In this section we compare 11 crystals that contain manganese. With PBEsol+SOC in VASP, we calculate their maximum atomic spin moment, maximum atomic orbital moment and density of states near the Fermi level, which the table lists. For the geometry, we rely on a prior relaxation with r2SCAN. The mean atomic mass does not come from the calculations. It follows directly from the chemical formula.

```
crystal,max. spin moment of an atom (μB),mean atomic mass (u),max. orbital moment of an atom (μB),DOS within 0.2 eV of the Fermi level (states/eV per atom)
Mn2GaAgTe4 (I-42m),4.238,99.73,0.030,0.122
MnCuAgSnSe4 (I-4),4.172,82.62,0.016,0.112
MnRhSb (half-Heusler),3.534,93.20,0.029,0.666
MnCo5Pd2 (I4/mmm),3.263,70.31,0.096,1.065
Sr2MnO3 (Immm),3.206,46.36,0.019,0.178
MnRu (Imma),3.117,78.00,0.033,1.042
MnPdO2 (R-3m),3.114,48.34,0.021,0.596
MnFe7 (Fm-3m),3.021,55.73,0.067,1.260
MnCo2Ge (Heusler),3.013,61.36,0.028,0.316
MnCo5Ni2 (I4/mmm),2.861,58.37,0.079,1.198
Mn3Ge (Cu3Au type),2.356,59.36,0.016,1.183
```

Crystals with a higher density of states near the Fermi level tend to have a smaller maximum atomic spin moment. Compared with MnCo2Ge, MnCo5Pd2 goes against the trend. It has a higher density of states near the Fermi level, 1.065 states/eV per atom instead of 0.316 states/eV per atom, and still its maximum atomic spin moment of 3.263 μB is larger than the 3.013 μB of MnCo2Ge.